**Table of distance to the site's neighbours and density of states near the Fermi level for point defects in crystals that contain silicon**

Calculations with LDA in VASP give the distance to the site's neighbours and density of states near the Fermi level of the 13 point defects in crystals that contain silicon listed below.

```
crystal      crystal structure                                              defect  mean distance to neighbours (Å)  DOS within 0.4 eV of the Fermi level (states/eV per atom)
TiSi                      Cmmm                                            6.25% Zr                             2.78                                                       0.58
TiMoSi2                   Pmm2                          Zn-doped, cell of 32 atoms                             2.74                                                       0.50
ZrPtSi2                 Pmn2_1                                            6.25% As                             2.72                                                       0.36
Si5Sn3                     R3m  8.33% Sb, +1.6% biaxial strain in the (0001) plane                             2.68                                                       0.12
TiNiSi2                 P4/mmm                                              25% Pd                             2.67                                                       0.48
LaSi                      Pnma                                              25% In                             2.67                                                       0.86
PdPtSi2                 Pmn2_1                          Zn-doped, cell of 32 atoms                             2.62                                                       0.23
WSi2                    I4/mmm                                              25% Cr                             2.61                                                       0.64
NiSi2                 fluorite                                            12.5% Bi                             2.56                                                       0.35
Ta2Si                   I4/mcm                          Ni-doped, cell of 24 atoms                             2.55                                                       0.57
Ti3Co3Si2Ge              P-62m                                            16.7% As                             2.49                                                       0.75
CoNi3Si8                  Pmmm                          Cu-doped, cell of 24 atoms                             2.36                                                       0.25
NbSiC2                  P6_3mc                          Ta-doped, cell of 32 atoms                             2.06                                                       0.39
```

The distance to the site's neighbours does not follow the density of states near the Fermi level in any clear way within this set. The largest distance to the site's neighbours belongs to TiSi with 6.25% Zr (2.78 Å), the smallest distance to the site's neighbours to Ta-doped NbSiC2 (2.06 Å).